## Crystals of space group P6_3mc: calculated minimum direct gaps

Calculated with HSE06 in VASP 6.6.1, the minimum direct gaps of 11 crystals of space group P6_3mc are collected in the table below. Before these calculations, all structures were relaxed using r2SCAN. Mean atomic masses were derived from the formulas, not obtained from the calculations.

| crystal | minimum direct gap (eV) | mean atomic mass (u) |
|---|---|---|
| ZnHgS2 | 1.4 | 82.5 |
| KSnAs | 0.9 | 77.6 |
| SiSn | 0.9 | 73.4 |
| CaAlBiO | 1.4 | 73.0 |
| ZnSe | 2.5 | 72.2 |
| SnC | 1.7 | 65.4 |
| Ga4SbP3 | 1.3 | 61.7 |
| CaAlSbO | 2.1 | 51.2 |
| CaAlAsO | 3.3 | 39.5 |
| CaAlPO | 3.9 | 28.5 |
| Mg2ZnO3 | 3.8 | 27.0 |

Where mean atomic mass is higher, minimum direct gap is usually smaller. Compare ZnHgS2 with SiSn. The mean atomic mass of ZnHgS2 is higher (82.5 u against 73.4 u), yet its minimum direct gap (1.4 eV) is larger than that of SiSn (0.9 eV). The same break in the pattern appears for ZnSe and Ga4SbP3. ZnSe's mean atomic mass is higher, at 72.2 u against 61.7 u, whereas ZnSe's minimum direct gap is larger, at 2.5 eV against 1.3 eV. Along the series CaAlPO 3.9 eV, CaAlAsO 3.3 eV, CaAlSbO 2.1 eV, CaAlBiO 1.4 eV, one element moves down its group and the minimum direct gap falls at each step.